**On the work function and density of states near the Fermi level of films with (110) faces**

For 13 films with (110) faces, the work function and density of states near the Fermi level were calculated with RPBE, using VASP 6.6.1. The results are collected in the following table. The atomic positions and cells had been relaxed with PBEsol before the present calculations were made.

| crystal | crystal structure | film | work function (eV) | DOS within 0.2 eV of the Fermi level (states/eV per atom) |
|---|---|---|---|---|
| CoNiPd2(110) | Pmm2 | 6.4 Å | 4.84 | 1.3 |
| Al2CoIr(110) | Heusler | 16.5 Å | 4.78 | 0.4 |
| Fe(110) | bcc | 11.9 Å | 4.63 | 1.0 |
| TiAlCoRh(110) | P4mm | 6.4 Å | 4.53 | 0.5 |
| FeNi(110) | P4/mmm | 8.7 Å | 4.43 | 0.8 |
| TiTaSi4(110) | F222 | 8.3 Å | 4.09 | 0.5 |
| GaBi(110) | zinc blende | 6.7 Å | 4.04 | 0.2 |
| TaC(110) | rock salt | 11.0 Å | 3.89 | 0.4 |
| LiMgGa4Ir2(110) | – | 8 Å, Mg at the surface | 3.73 | 0.5 |
| ScAl(110) | CsCl type | 21.3 Å | 3.57 | 0.5 |
| ScN(110) | rock salt | 4.7 Å | 3.10 | 0.3 |
| ZrTiS2(110) | P4mm | 7.4 Å | 2.98 | 0.7 |
| LaAu(110) | CsCl type | 10.5 Å | 2.68 | 1.0 |

Between the work function and the density of states near the Fermi level, no clear relation could be made out for these crystals. Crystals that contain cobalt, of which there were 3, had a mean work function of 4.72 eV, compared with 3.71 eV for all others.